## Table of Poisson's ratio, elastic constant C33 and Young's modulus for crystals of space group P3m1

The table below lists 19 crystals of space group P3m1 with their Poisson's ratio, elastic constant C33 and Young's modulus, all calculated with MACE-MPA-0 in MACE.

```
crystal    Poisson's ratio  C33 (GPa)  Young's modulus (GPa)
NbMo7N8               0.32        795                  398.2
Si7GeSnC7             0.27        263                  218.9
ZrCrSiN3              0.31        300                  216.9
Mn3Co5                0.30        319                  209.8
Al3CoAg               0.28        255                  163.1
Co3Ag2Ru              0.33        243                  155.7
FeMoSbP               0.30        195                  146.4
Ni7Si2Ge2             0.36        244                  133.2
NiPtSi                0.37        166                  124.8
AlGa2AsN2             0.30        184                  113.7
ScGaN2                0.32        170                  113.1
AlCuAg                0.34        182                   91.0
In6AsP2N3             0.34        127                   72.2
SrZrCO                0.38        155                   64.8
In3NiAg               0.35        117                   64.8
Al2InSb3              0.30         88                   55.9
In6SbAs5              0.33         86                   50.3
CdHg2Se3              0.35         65                   34.9
LiInTe2               0.30         33                   25.0
```

There is a general tendency for the elastic constant C33 to be higher in crystals whose Young's modulus is higher. An exception appears with Si7GeSnC7 and Mn3Co5. The elastic constant C33 of Si7GeSnC7 is lower (263 GPa, against 319 GPa for Mn3Co5), even though Si7GeSnC7 has the higher Young's modulus (218.9 GPa, against 209.8 GPa). The 5 crystals that contain indium have a mean Young's modulus of 53.6 GPa, while the others have a mean of 156.0 GPa.